Films that contain cadmium and their ionisation energy, electron affinity and band gap

This table covers 16 films that contain cadmium. For each crystal it gives the ionisation energy, electron affinity and band gap. The values come from calculations with PBE in VASP.

\begin{tabular}{lrrrrr}
\hline
crystal & crystal structure & film & ionisation energy (eV) & electron affinity (eV) & band gap (eV) \\
\hline
BaCd2BiSb(11-20) & P3m1 & 7.4 Å & 3.661 & 3.42 & 0.24 \\
Li2ZnCdP2(11-20) & R3m & 6.3 Å & 4.360 & 3.44 & 0.92 \\
MnCdTe2(11-20) & R3m & 9.2 Å & 4.728 & 4.26 & 0.47 \\
CdPbTeSe(11-20) & R3m & 6.5 Å & 4.963 & 3.34 & 1.63 \\
BeCd2Se2S(010) & Imm2 & 6.1 Å & 5.159 & 3.84 & 1.32 \\
Cd2HgTe2Se(010) & Imm2 & 9.2 Å & 5.248 & 4.30 & 0.95 \\
CdHgTeS(11-20) & R3m & 4.5 Å & 5.510 & 3.97 & 1.54 \\
ScInCdO4(11-20) & R3m & 7.0 Å & 5.625 & 4.13 & 1.50 \\
Mg2ZnCdO4(010) & Cm & 8.4 Å & 5.648 & 4.03 & 1.62 \\
ZnCd2Se3(100) & I-4m2 & 8.5 Å & 5.674 & 4.26 & 1.42 \\
MgZn3Cd2O6(100) & C2 & 10.1 Å & 5.715 & 4.69 & 1.02 \\
MgCd4Se5(11-20) & R3m & 6.5 Å & 5.720 & 4.08 & 1.64 \\
CdHgSeS(11-20) & P3m1 & 6.5 Å & 5.841 & 4.36 & 1.48 \\
Cd2SeS(11-20) & R3m & 8.6 Å & 5.869 & 4.37 & 1.50 \\
CdS(110) & zinc blende & 6.3 Å & 5.892 & 4.13 & 1.76 \\
Cd2As2O7(110) & C2/m & 5.6 Å & 7.431 & 5.48 & 1.95 \\
\hline
\end{tabular}

The electron affinity ranges from 3.34 eV for CdPbTeSe(11-20) to 5.48 eV for Cd2As2O7(110). The ionisation energy and the electron affinity tend to rise together. There may be exceptions.

Compare MgCd4Se5(11-20) with Cd2HgTe2Se(010). MgCd4Se5(11-20) has an ionisation energy of 5.720 eV, Cd2HgTe2Se(010) one of 5.248 eV. Still, MgCd4Se5(11-20) has a smaller electron affinity, with 4.08 eV against 4.30 eV. The mean electron affinity is 4.58 eV for the 4 crystals that contain oxygen. It is 3.98 eV for the others.